### Elastic constant C12, mean nearest-neighbour distance and elastic constant C33 of crystals of three elements

The elastic constant C12, mean nearest-neighbour distance and elastic constant C33 in the following table were computed in VASP with PBEsol, for 11 crystals of three elements.

```json
[
  {"crystal": "Pb5Te4Se", "structure": "R-3m", "C12 (GPa)": 21.49, "mean nearest-neighbour distance (Å)": 3.1721, "C33 (GPa)": 66.27},
  {"crystal": "HgPb2Te3", "structure": "P-3m1", "C12 (GPa)": 46.23, "mean nearest-neighbour distance (Å)": 3.1269, "C33 (GPa)": 60.64},
  {"crystal": "NaAgBr2", "structure": "P4/mmm", "C12 (GPa)": 33.45, "mean nearest-neighbour distance (Å)": 2.8815, "C33 (GPa)": 63.08},
  {"crystal": "Ca2PBr", "structure": "P-6m2", "C12 (GPa)": 41.87, "mean nearest-neighbour distance (Å)": 2.8512, "C33 (GPa)": 123.31},
  {"crystal": "MgCd2Te3", "structure": "I-4m2", "C12 (GPa)": 24.08, "mean nearest-neighbour distance (Å)": 2.7990, "C33 (GPa)": 48.90},
  {"crystal": "YPd3Ge", "structure": "P4mm", "C12 (GPa)": 84.11, "mean nearest-neighbour distance (Å)": 2.5055, "C33 (GPa)": 208.38},
  {"crystal": "Al3NiCu", "structure": "P3m1", "C12 (GPa)": 81.04, "mean nearest-neighbour distance (Å)": 2.4253, "C33 (GPa)": 292.32},
  {"crystal": "YCo2Si2", "structure": "I4/mmm", "C12 (GPa)": 103.24, "mean nearest-neighbour distance (Å)": 2.3944, "C33 (GPa)": 253.32},
  {"crystal": "HfSnO4", "structure": "P-42_1m", "C12 (GPa)": 180.07, "mean nearest-neighbour distance (Å)": 2.0663, "C33 (GPa)": 411.22},
  {"crystal": "LiRuN", "structure": "P6_3mc", "C12 (GPa)": 212.33, "mean nearest-neighbour distance (Å)": 2.0553, "C33 (GPa)": 87.90},
  {"crystal": "AlNO4", "structure": "P3_221", "C12 (GPa)": 50.07, "mean nearest-neighbour distance (Å)": 1.4391, "C33 (GPa)": 213.70}
]
```

The mean nearest-neighbour distance and the elastic constant C12 mostly move in opposite directions here: when the mean nearest-neighbour distance is larger, the elastic constant C12 tends to be lower. Compare HgPb2Te3 and MgCd2Te3: the mean nearest-neighbour distance is larger for HgPb2Te3 (3.1269 Å, against 2.7990 Å), but the elastic constant C12 is higher (46.23 GPa, against 24.08 GPa). On average, the elastic constant C12 is 30.60 GPa for the 3 crystals that contain tellurium and 98.27 GPa for the remaining ones.